**Computed volume per atom and density of crystals of space group P4/nmm that contain arsenic**

The table lists 10 crystals of space group P4/nmm that contain arsenic with their volume per atom and density, calculated with PBE in VASP 6.6.1. The mean atomic mass is not a result of the calculations. It follows from the formula.

```json
[
  {"crystal": "LiAgAs", "volume per atom (Å³)": 18.3, "density (g/cm³)": 5.7, "mean atomic mass (u)": 63.24},
  {"crystal": "Ga2As", "volume per atom (Å³)": 20.0, "density (g/cm³)": 5.9, "mean atomic mass (u)": 71.46},
  {"crystal": "Ga2AsP", "volume per atom (Å³)": 20.0, "density (g/cm³)": 5.1, "mean atomic mass (u)": 61.34},
  {"crystal": "AlAs2", "volume per atom (Å³)": 22.8, "density (g/cm³)": 4.3, "mean atomic mass (u)": 58.94},
  {"crystal": "SiPbAs", "volume per atom (Å³)": 23.4, "density (g/cm³)": 7.3, "mean atomic mass (u)": 103.40},
  {"crystal": "In3SbAs2", "volume per atom (Å³)": 26.2, "density (g/cm³)": 6.5, "mean atomic mass (u)": 102.68},
  {"crystal": "BiAsS", "volume per atom (Å³)": 26.3, "density (g/cm³)": 6.7, "mean atomic mass (u)": 105.32},
  {"crystal": "AsTe2", "volume per atom (Å³)": 29.4, "density (g/cm³)": 6.2, "mean atomic mass (u)": 110.04},
  {"crystal": "CsAs2", "volume per atom (Å³)": 31.2, "density (g/cm³)": 5.0, "mean atomic mass (u)": 94.25},
  {"crystal": "RbBiAs", "volume per atom (Å³)": 39.6, "density (g/cm³)": 5.2, "mean atomic mass (u)": 123.12}
]
```

Comparing any two crystals, the one with the higher mean atomic mass usually has the larger volume per atom too. For LiAgAs and AlAs2, the mean atomic mass is 63.24 u and 58.94 u, and the volume per atom is 18.3 Å³ and 22.8 Å³. Here the crystal with the higher mean atomic mass has the smaller volume per atom, against the tendency. Another exception is SiPbAs compared with CsAs2. Although SiPbAs has the higher mean atomic mass, 103.40 u against 94.25 u for CsAs2, it has a smaller volume per atom: 23.4 Å³ against 31.2 Å³. Among these crystals, LiAgAs has the smallest volume per atom, 18.3 Å³, while that of RbBiAs is largest, 39.6 Å³.